We look at 15 crystals of space group F-43m that contain oxygen. Their formation energy and lattice parameter a were calculated with AM05. The code was SIESTA 5.4.2.

\begin{tabular}{lrr}
\hline
crystal & formation energy (eV/atom) & a (Å) \\
\hline
SrMgHfTiO6 & -2.99 & 7.9384 \\
MgHfTiPbO6 & -2.54 & 7.9630 \\
BaSrTiNbO6 & -3.15 & 8.0041 \\
BaMgHfTiO6 & -2.97 & 8.0129 \\
KCaZrTaO6 & -3.09 & 8.0915 \\
KCaZrNbO6 & -3.01 & 8.0958 \\
CsLiCrO4 & -2.22 & 8.1313 \\
HfSiO4 & -2.96 & 8.2189 \\
ZrSiO4 & -2.92 & 8.2700 \\
ZnAl4CdO8 & -2.50 & 8.2792 \\
CsLiMoO4 & -2.29 & 8.4349 \\
CsLiWO4 & -2.35 & 8.4445 \\
NaLiTi4O8 & -2.96 & 8.5203 \\
Cu8SeSO2 & -0.03 & 9.2455 \\
Hg4TeO7 & -0.37 & 9.4431 \\
\hline
\end{tabular}

As a rule, a higher formation energy comes with a larger lattice parameter a. The rule is not strict. The tendency does not hold for CsLiCrO4 and NaLiTi4O8. The formation energy is -2.22 eV/atom for CsLiCrO4 and -2.96 eV/atom for NaLiTi4O8. The lattice parameter a is 8.1313 Å for CsLiCrO4 and 8.5203 Å for NaLiTi4O8, so smaller for CsLiCrO4.